# Films that contain carbon, work function and surface energy

I ran PBEsol calculations in Quantum ESPRESSO on 12 films that contain carbon to get their work function and surface energy. The table gives the results.

```
crystal         crystal structure    film  work function (eV)  surface energy (J/m²)
CaCO(100)                    I4mm   5.4 Å                2.64                    0.6
GeC3(100)                    Imm2   5.7 Å                5.13                    0.8
Si2GeSnC2(100)               Imm2   4.7 Å                4.67                    1.8
TaNbC2(110)                P4/mmm   4.5 Å                3.44                    1.9
TaSiC2(11-20)                 R3m   8.0 Å                4.17                    2.1
Zr5C2N3(100)                 C2/m   7.3 Å                2.71                    2.1
VSiC2(11-20)                 P3m1   4.7 Å                4.63                    2.4
Nb6C5(110)                   C2/m  13.5 Å                3.39                    3.0
Ti2VCN2(11-20)               P3m1   7.4 Å                3.54                    3.1
Ti2NbW3C6(010)               C2/m   4.6 Å                4.30                    3.3
Ta2NbC3(001)                 Immm  18.9 Å                4.25                    3.7
Ta3CN2(010)                  Amm2   9.0 Å                4.67                    3.8
```

The work function and the surface energy appear unrelated here. The 3 crystals that contain silicon have a mean work function of 4.49 eV, the others one of 3.79 eV. Of all entries, GeC3(100) comes out with the largest work function (5.13 eV), while CaCO(100) has the smallest (2.64 eV). The work function hardly differs between VSiC2(11-20) (4.63 eV) and Ta3CN2(010) (4.67 eV), while the surface energy does, 2.4 J/m² against 3.8 J/m².